Calculated electron affinity, minimum direct gap and ionisation energy of films that contain oxygen

GPAW calculations with LDA provided the electron affinity, minimum direct gap and ionisation energy of the 8 films that contain oxygen in the table. These calculations used structures relaxed in advance with HSE06.

| crystal | crystal structure | film | electron affinity (eV) | minimum direct gap (eV) | ionisation energy (eV) |
|---|---|---|---|---|---|
| GaSiO3(10-11) | P-31m | 10.1 Å | 4.07 | 3.2 | 7.2 |
| BiVO4(100) | I4_1/amd | 3.7 Å | 4.36 | 3.1 | 7.5 |
| Li2O(311) | antifluorite | 18.0 Å | 1.72 | 3.1 | 4.6 |
| ZnMoO4(001) | P2/c | 9.7 Å | 5.20 | 3.0 | 8.1 |
| TiO2(101) | I4_1/amd | 14.0 Å | 5.35 | 2.8 | 7.7 |
| TeO2(100) | P2_12_12_1 | 10.7 Å | 4.19 | 2.8 | 6.9 |
| SrGeTeO6(11-20) | P312 | 10.2 Å | 5.25 | 1.8 | 7.1 |
| SnO2(101) | rutile | 8.0 Å | 6.69 | 0.6 | 7.3 |

The table shows a tendency for the minimum direct gap and the electron affinity to vary in opposite directions. ZnMoO4(001) and TeO2(100) are one exception. ZnMoO4(001) has the larger minimum direct gap of the two, 3.0 eV compared with 2.8 eV, while its electron affinity, 5.20 eV, is larger than that of TeO2(100), 4.19 eV. The largest and smallest values of the minimum direct gap are those of GaSiO3(10-11) (3.2 eV) and SnO2(101) (0.6 eV).